## Values of layer spacing, band gap and energy above the bulk for sheets that contain antimony

The layer spacing, band gap and energy above the bulk shown here for 13 sheets that contain antimony come from PBE+D3(BJ) calculations run in VASP 6.6.1.

| crystal | form | layer spacing (Å) | band gap (eV) | energy above the bulk (J/m²) |
|---|---|---|---|---|
| ScSbTe2S | 3 layers | 9.6700 | 0.000 | 0.89 |
| CuSbPCl | 2 layers | 7.1374 | 0.000 | 0.81 |
| SbP | 3 layers | 5.2822 | 0.000 | 0.78 |
| SbAsP2 | 3 layers | 5.4862 | 0.000 | 0.73 |
| GaSb2AsP2 | 2 layers | 10.1728 | 0.000 | 0.51 |
| BiSb7Te12 | 2 layers | 10.0438 | 0.405 | 0.48 |
| VSbC2 | 4 layers | 6.9018 | 0.000 | 0.48 |
| MnBiSbTe4 | 2 layers | 13.3810 | 0.300 | 0.46 |
| Sb4AsTe4Br | 2 layers | 10.0145 | 0.312 | 0.44 |
| Bi4Sb2Te6Se3 | 2 layers | 9.9371 | 0.437 | 0.43 |
| Bi2Sb2Se3S3 | 2 layers | 9.3124 | 0.392 | 0.40 |
| Ga2BiSbTe6 | 2 layers | 10.9019 | 0.273 | 0.36 |
| BiSbBr6 | 3 layers | 6.3934 | 2.438 | 0.19 |

At 0.89 J/m², the energy above the bulk of ScSbTe2S is the highest energy above the bulk here. The lowest energy above the bulk is that of BiSbBr6, at 0.19 J/m². Crystals with a larger band gap tend to have a lower energy above the bulk.

BiSb7Te12 and Ga2BiSbTe6 go against the trend. With 0.405 eV against 0.273 eV, BiSb7Te12 has the larger band gap, yet its energy above the bulk of 0.48 J/m² is higher than the 0.36 J/m² of Ga2BiSbTe6. For the 6 crystals that contain bismuth, the mean energy above the bulk comes to 0.39 J/m². The remaining crystals average 0.66 J/m².